**Effective hole mass, birefringence and electronic permittivity of crystals that contain hafnium**

The following table gives calculated values for the effective hole mass, birefringence and electronic permittivity of 7 crystals that contain hafnium. All values come from PBEsol calculations performed in VASP 6.6.1.

```
crystal    structure  hole mass (mₑ)  birefringence, extraordinary less ordinary index  electronic relative permittivity
MgHfSe3          R-3           0.347                                             −0.12                             9.842
SrHf2SnO6     P4/mmm           0.482                                             −0.07                             5.714
LiHfAlPd       F-43m           0.675                                              0.00                            20.177
HfSiO4        I4_1md           1.709                                              0.07                             4.360
HfTiS4           I-4           1.946                                              0.14                             6.340
SrHfO3        I4/mcm           2.250                                              0.03                             4.444
Hf2SiGeO8      P-4m2           3.192                                              0.03                             4.046
```

As a rule, those crystals whose birefringence is higher also have an effective hole mass that is larger. Not every pair follows the trend. HfTiS4, whose birefringence is higher than that of Hf2SiGeO8 (0.14 versus 0.03), has an effective hole mass of 1.946 mₑ, which is smaller than the 3.192 mₑ found for Hf2SiGeO8.